Listed here are 13 crystals that contain oxygen with their elastic constant C12, Young's modulus and minimum optical phonon frequency, all calculated with SevenNet-0 using SevenNet 0.13.0.

```
crystal                    C12 (GPa)  Young's modulus (GPa)  min. optical phonon at Γ (cm⁻¹)
HfTaO4 (P-4m2)                222.42                    147                             77.2
ZrHfGe2O6 (P4/mmm)            183.21                    132                           -294.4
TaHgO3 (cubic perovskite)     106.20                    165                           -112.3
BaSrHfTiO6 (P4/nmm)           104.73                    245                           -251.0
AlCuO2 (R3m)                  101.14                     99                             66.8
LuYO2F2 (R3m)                 100.62                    164                            111.3
Sr2CuTeO6 (Fm-3m)             100.18                     95                           -129.7
Zr2SnPbO6 (R3m)                93.13                    108                             39.6
Ca2VNiO6 (P4/mmm)              86.97                    169                           -206.7
Ba3Zr2NbO9 (P4/mmm)            86.89                    204                             60.5
VSbO4 (I-4m2)                  77.20                    127                            147.2
LiBiO3 (R-3c)                  73.47                    131                           -166.3
Ba2NbSnO6 (P4/mmm)             57.27                    178                             76.7
```

The Young's modulus ranges from 95 GPa for Sr2CuTeO6 to 245 GPa for BaSrHfTiO6. Judged from this table, Young's modulus and minimum optical phonon frequency are not related in any obvious manner. The Young's modulus of TaHgO3, 165 GPa, is close to that of LuYO2F2, 164 GPa. Their minimum optical phonon frequencies, however, are -112.3 cm⁻¹ and 111.3 cm⁻¹. Of the crystals listed, 3 contain barium. Their mean Young's modulus is 209 GPa, compared with 134 GPa for the others. A negative entry in the phonon table stands for an imaginary frequency and shows that the structure is not stable in this form.